## Mean nearest-neighbour distance, effective hole mass and band gap calculated for crystals of three elements

The 15 crystals of three elements in the table below were treated with HSE06 in VASP 6.6.1, and their calculated mean nearest-neighbour distance, effective hole mass and band gap are listed.

<table>
<tr><th>crystal</th><th>mean nearest-neighbour distance (Å)</th><th>hole mass (mₑ)</th><th>band gap (eV)</th></tr>
<tr><td>Al2SbAs (P3m1)</td><td>2.52</td><td>0.3</td><td>0.99</td></tr>
<tr><td>TiNiGe (half-Heusler)</td><td>2.43</td><td>0.7</td><td>0.86</td></tr>
<tr><td>AlInP2 (P3m1)</td><td>2.41</td><td>0.3</td><td>2.21</td></tr>
<tr><td>TaIrSi (half-Heusler)</td><td>2.55</td><td>0.6</td><td>1.49</td></tr>
<tr><td>ZnSnAs2 (I-42d)</td><td>2.52</td><td>0.1</td><td>0.70</td></tr>
<tr><td>GaCuS2 (R-3m)</td><td>2.22</td><td>0.6</td><td>1.62</td></tr>
<tr><td>Be4Te3Se (P-4m2)</td><td>2.37</td><td>0.3</td><td>2.60</td></tr>
<tr><td>ZrSnO4 (I4_1md)</td><td>2.07</td><td>1.7</td><td>4.11</td></tr>
<tr><td>Sr2TiO4 (I4/mmm)</td><td>2.11</td><td>1.4</td><td>3.54</td></tr>
<tr><td>Mn3BeSe4 (P-43m)</td><td>2.39</td><td>0.4</td><td>2.19</td></tr>
<tr><td>AlInO3 (R3c)</td><td>1.93</td><td>2.8</td><td>4.19</td></tr>
<tr><td>BaZrN2 (P4/nmm)</td><td>2.23</td><td>0.5</td><td>2.11</td></tr>
<tr><td>HfIrAs (half-Heusler)</td><td>2.62</td><td>0.2</td><td>0.38</td></tr>
<tr><td>In2Ge2O7 (C2/m)</td><td>1.81</td><td>1.4</td><td>3.90</td></tr>
<tr><td>SnSeS (Pc)</td><td>2.45</td><td>0.8</td><td>2.66</td></tr>
</table>

Crystals with a larger band gap generally have a smaller mean nearest-neighbour distance. The comparison of SnSeS with GaCuS2 runs counter to this trend. Although SnSeS has the larger band gap of the two (2.66 eV against 1.62 eV), its mean nearest-neighbour distance is larger (2.45 Å against 2.22 Å). The largest mean nearest-neighbour distance in the table is that of HfIrAs (2.62 Å), and the smallest is that of In2Ge2O7 (1.81 Å).